Longitudinal speed of sound, minimum direct gap and transverse speed of sound across crystals that contain selenium, computed values

The values in the table are computed ones: the longitudinal speed of sound, minimum direct gap and transverse speed of sound of 10 crystals that contain selenium, from PBE+D3(BJ) runs in SIESTA.

```
crystal            longitudinal speed of sound (km/s)  minimum direct gap (eV)  transverse speed of sound (km/s)
Mg3Ag2Se4 (P-43m)                                 3.5                     0.95                              0.98
Cd2TeSe (P3m1)                                    3.3                     0.34                              1.34
Cd2TeSe (R3m)                                     3.3                     0.30                              1.42
CdSe (wurtzite)                                   3.5                     0.74                              1.47
CdSe (P3_221)                                     2.8                     0.69                              1.69
ZnCdSe2 (P3m1)                                    3.9                     0.86                              1.78
MgSe (wurtzite)                                   4.6                     2.75                              2.08
MgZn3Se4 (Pmm2)                                   4.3                     1.66                              2.16
ZnSe (wurtzite)                                   4.3                     1.46                              2.21
ZnSe (P6_222)                                     4.8                     1.18                              2.61
```

The minimum direct gap spans the range from 0.30 eV for Cd2TeSe (R3m) to 2.75 eV for MgSe. Most crystals with a higher longitudinal speed of sound also show a larger minimum direct gap, but this holds as a tendency rather than a rule.

An example that breaks the trend is ZnSe (P6_222), which has a higher longitudinal speed of sound than MgZn3Se4 (4.8 km/s and 4.3 km/s) but a minimum direct gap that is smaller (1.18 eV and 1.66 eV). For the 5 crystals that contain cadmium, the minimum direct gap averages 0.59 eV, compared with 1.60 eV for all the others.